We calculated the change in volume per atom and maximum gap near the Fermi level of 9 point defects in crystals that contain phosphorus. The method was r2SCAN, and the program was the unnamed code.

```
crystal     crystal structure                                                               defect  change in volume (%)  max. gap near the Fermi level (eV)
Cu3PSe4                Pmn2_1                                           Pd-doped, cell of 32 atoms                  0.67                               0.312
Zn2PN3                 Cmc2_1                                                               25% Hg                  6.61                               1.764
Al5GaAs3P3               P3m1                                           Pb-doped, cell of 48 atoms                  1.62                               0.761
Ga3B4P7                 I-4m2                                                             12.5% Sn                  5.86                               0.566
BP                   wurtzite                                                             2.78% Sn                  2.58                               1.128
InP                  wurtzite                                                             12.5% Sb                  4.12                               0.635
Al3As2P                  P3m1                                            S-doped, cell of 24 atoms                 -0.46                               1.442
Al2Ga2As3P              P-4m2  Ge-doped, +0.5% biaxial strain in the (001) plane, cell of 32 atoms                  0.39                               1.197
GaInAsP                    Cm                                           Si-doped, cell of 36 atoms                 -0.89                               0.784
```

The change in volume per atom is largest for Zn2PN3 with 25% Hg (6.61 %) and smallest for Si-doped GaInAsP (-0.89 %). No clear pattern connects the change in volume per atom with the maximum gap near the Fermi level in this table. Group the crystals that contain arsenic. There are 4 of them, with a mean change in volume per atom of 0.17 %. The others average 3.97 %.